This table gives 16 films that contain aluminium with their density of states near the Fermi level and work function, calculated in Quantum ESPRESSO with PBE.

```
crystal          crystal structure                     film  DOS within 0.2 eV of the Fermi level (states/eV per atom)  work function (eV)
Ba2AlAs(010)                     –   8 Å, Al at the surface                                                        1.0                 2.9
Al2Mo(010)                    Cmmm                    6.1 Å                                                        0.9                 4.3
Al2NiRu(110)                P4/mmm                    4.2 Å                                                        0.7                 4.8
Ti3AlSi2(100)                    –  10 Å, Al at the surface                                                        0.7                 3.4
ZrAl3(100)                  I4/mmm                    7.9 Å                                                        0.7                 4.2
Ba3Al2Si2(010)                Immm                   12.8 Å                                                        0.7                 3.1
Al2CoCu(110)                  Cmme                    6.4 Å                                                        0.7                 4.7
AlNi2As(010)                Pmc2_1                    5.7 Å                                                        0.6                 4.6
AlCo(110)                        –  10 Å, Al at the surface                                                        0.6                 4.9
Al6Co(010)                    Immm                    7.5 Å                                                        0.5                 4.1
SrZrAl2Ge2(010)               Imm2                    8.5 Å                                                        0.5                 3.5
Al3In(100)                  I4/mmm                   10.5 Å                                                        0.5                 4.2
AlPd(110)                CsCl type                   10.9 Å                                                        0.4                 4.8
Al3Ag(010)                    C2/m                    8.9 Å                                                        0.4                 4.0
Al4Ni(001)                    I4/m                    9.7 Å                                                        0.3                 4.2
Al2CuAg(100)                  Imm2                    5.8 Å                                                        0.3                 4.1
```

The work function of AlCo(110), 4.9 eV, is the largest in the table. That of Ba2AlAs(010), 2.9 eV, is the smallest. In this set, density of states near the Fermi level does not follow work function in any clear way. For the 3 crystals that contain cobalt, mean work function is 4.6 eV. For all others it is 4.0 eV.